## Change in volume per atom, distance to the site's neighbours and substitution energy across tellurium-doped crystals that contain arsenic

Below are the change in volume per atom, distance to the site's neighbours and substitution energy of 7 tellurium-doped crystals that contain arsenic, all computed with PBE using VASP 6.6.1.

\begin{tabular}{lrrrrr}
\hline
crystal & crystal structure & defect & change in volume (\%) & mean distance to neighbours (Å) & substitution energy (eV) \\
\hline
InAs & zinc blende & Te-doped, cell of 32 atoms & 2.61 & 2.94 & 0.29 \\
GaAs & zinc blende & Te-doped, cell of 32 atoms & 2.94 & 2.73 & 0.83 \\
Ga3Sb2As & P3m1 & Te-doped, cell of 24 atoms & 1.59 & 2.78 & 0.07 \\
Nb4AsP3 & Pmm2 & Te-doped, cell of 32 atoms & 1.38 & 2.71 & 1.34 \\
Ga2SbAs & Pmm2 & Te-doped, cell of 24 atoms & 3.67 & 2.79 & 0.42 \\
Al2AsP & R3m & Te-doped, cell of 28 atoms & 1.22 & 2.69 & 1.24 \\
Al5SbAs4 & I-4 & Te-doped, cell of 40 atoms & -0.11 & 2.75 & 0.49 \\
\hline
\end{tabular}

Te-doped Nb4AsP3 tops the table in substitution energy with 1.34 eV, while Te-doped Ga3Sb2As is at the bottom with 0.07 eV. Crystals with a larger distance to the site's neighbours mostly have a lower substitution energy.

One exception is Te-doped InAs compared with Te-doped Ga3Sb2As: a larger distance to the site's neighbours (2.94 Å against 2.78 Å), but a higher substitution energy (0.29 eV against 0.07 eV). The substitution energy averages 0.33 eV among the 3 crystals that contain antimony and 0.93 eV among the rest. Only neutral defects are considered, and the pure elements serve as the source and sink for exchanged atoms.